# Volume per atom and formation energy of crystals that contain titanium

Using Quantum ESPRESSO, the volume per atom and formation energy were calculated at the LDA level for 15 crystals that contain titanium, and the values are summarised in the following table. It should be borne in mind that the mean atomic mass is determined by the formula and not by the calculations.

\begin{tabular}{lrrr}
\hline
crystal & volume per atom (Å³) & formation energy (eV/atom) & mean atomic mass (u) \\
\hline
Ti4C3N (Pm-3m) & 9.514 & -1.29 & 30.19 \\
Hf2TiNb3N6 (P3m1) & 10.402 & -1.80 & 63.97 \\
HfTiCO (P4/mmm) & 10.474 & -1.92 & 63.59 \\
La2TiMnO6 (Fm-3m) & 11.036 & -3.31 & 47.66 \\
TiVO4 (Cm) & 11.131 & -3.05 & 27.13 \\
Mg2HfTiO6 (Fm-3m) & 11.810 & -2.89 & 37.10 \\
KBaTi2O6 (P4/mmm) & 11.982 & -3.07 & 36.82 \\
HfTiGe2O6 (Fm-3m) & 12.040 & -2.39 & 46.76 \\
BaSrHfTiO6 (Pmm2) & 12.902 & -3.64 & 54.73 \\
TiCu (CsCl type) & 13.497 & -0.05 & 55.71 \\
HfTiPC (P4/mmm) & 13.673 & -0.72 & 67.34 \\
TiMo (CsCl type) & 14.860 & -0.08 & 71.91 \\
TiW (Fd-3m) & 15.262 & -0.07 & 115.85 \\
Ti2Cd (I4/mmm) & 16.876 & -0.12 & 69.38 \\
Ti2In (I4/mmm) & 17.410 & -0.19 & 70.18 \\
\hline
\end{tabular}

Values of the volume per atom range from 9.514 Å³ for Ti4C3N to 17.410 Å³ for Ti2In. The volume per atom and the mean atomic mass broadly increase together across the table. KBaTi2O6 and Hf2TiNb3N6 depart from this pattern: with 11.982 Å³ against 10.402 Å³, KBaTi2O6 has the larger volume per atom, yet its mean atomic mass of 36.82 u is lower than the 63.97 u found for Hf2TiNb3N6.